Minimum direct gaps calculated for crystals that contain aluminium

Using GPAW, the minimum direct gaps were calculated at the LDA level for 9 crystals that contain aluminium, and the values are summarised in the following table. The geometries were taken from earlier relaxations performed with PBE. Mean atomic masses were computed from the chemical formulae and do not depend on the calculations.

\begin{tabular}{lrr}
\hline
crystal & mean atomic mass (u) & minimum direct gap (eV) \\
\hline
Al5P4N (Imm2) & 27.3 & 0.52 \\
AlIn4P5 (I-4) & 64.1 & 0.71 \\
AlCuSe2 (I-42d) & 62.1 & 0.71 \\
YScAlN3 (P3m1) & 33.8 & 1.45 \\
Al3GaAsP3 (Pmm2) & 39.8 & 1.46 \\
AlH3 (Pnnm) & 7.5 & 2.92 \\
LaScAl2O6 (P-3m1) & 33.4 & 3.79 \\
CsAlO2 (Fd-3m) & 48.0 & 4.11 \\
Y3AlO6 (R3) & 39.0 & 4.52 \\
\hline
\end{tabular}

- The data show no consistent trend linking the mean atomic mass to the minimum direct gap.
- The largest minimum direct gap in the table is that of Y3AlO6 (4.52 eV), and the smallest is that of Al5P4N (0.52 eV).
- The mean minimum direct gap is 4.14 eV for the 3 crystals that contain oxygen and 1.29 eV for those that do not.